In a series of VASP 6.6.1 calculations with r2SCAN, the outward shift of the neighbours, defect formation energy, density of states near the Fermi level and maximum shift of a host atom were determined for 13 point defects in crystals that contain barium, and the table summarizes the outcome.

\begin{tabular}{lrrrrrr}
\hline
crystal & crystal structure & defect & mean outward shift of neighbours (Å) & defect formation energy (eV) & DOS within 0.4 eV of the Fermi level (states/eV per atom) & max. shift of a host atom (Å) \\
\hline
Ba2LaTaCu2O8 & P4/mmm & O vacancy (next to 2 Ta), cell of 27 atoms & 0.099 & 5.510 & 0.14 & 0.5 \\
Ba2CuHgO4 & P4/mmm & Hg vacancy, cell of 31 atoms & 0.646 & 1.641 & 0.24 & 0.6 \\
BaPtSi3 & I4mm & Pt vacancy, cell of 24 atoms & 0.225 & 3.378 & 0.31 & 0.4 \\
BaAu2 & P6/mmm & Au vacancy, cell of 35 atoms & -0.098 & -0.294 & 0.31 & 0.1 \\
BaCoO3 & P6\_3/mmc & Co vacancy, cell of 29 atoms & 0.159 & 5.505 & 0.38 & 0.2 \\
BaAl9Fe2 & P6/mmm & Fe vacancy, cell of 23 atoms & 0.008 & 1.139 & 0.40 & 0.1 \\
BaRu2As2 & I4/mmm & Ru vacancy, cell of 24 atoms & -0.108 & 1.163 & 0.44 & 0.1 \\
BaAlGe & P-6m2 & Ge vacancy, cell of 23 atoms & -0.076 & 2.646 & 0.56 & 0.1 \\
Ba2IrO4 & I4/mmm & Ir vacancy, cell of 34 atoms & 0.231 & 1.371 & 0.57 & 0.4 \\
Ba3ZnRu2O9 & P-3m1 & Ru vacancy, cell of 29 atoms & 0.194 & 6.737 & 0.64 & 0.2 \\
Ba3HfPb2O9 & P4/mmm & Ba vacancy (site 1 of 2), cell of 29 atoms & 0.103 & 9.904 & 0.66 & 0.2 \\
BaMg2 & P6\_3/mmc & Mg vacancy (6-fold site), cell of 35 atoms & 0.053 & 0.907 & 0.79 & 0.1 \\
BaHg & CsCl type & Ba vacancy, cell of 31 atoms & 0.149 & 0.692 & 0.81 & 0.2 \\
\hline
\end{tabular}

A general tendency emerges from the data, in that a larger maximum shift of a host atom is usually found in crystals with a larger outward shift of the neighbours. Not all crystals follow the trend, as the Ru vacancy in Ba3ZnRu2O9 and the O vacancy in Ba2LaTaCu2O8 show. The outward shift of the neighbours is larger for the Ru vacancy in Ba3ZnRu2O9 (0.194 Å versus 0.099 Å), but the maximum shift of a host atom of the Ru vacancy in Ba3ZnRu2O9, 0.2 Å, is smaller than that of the O vacancy in Ba2LaTaCu2O8, 0.5 Å.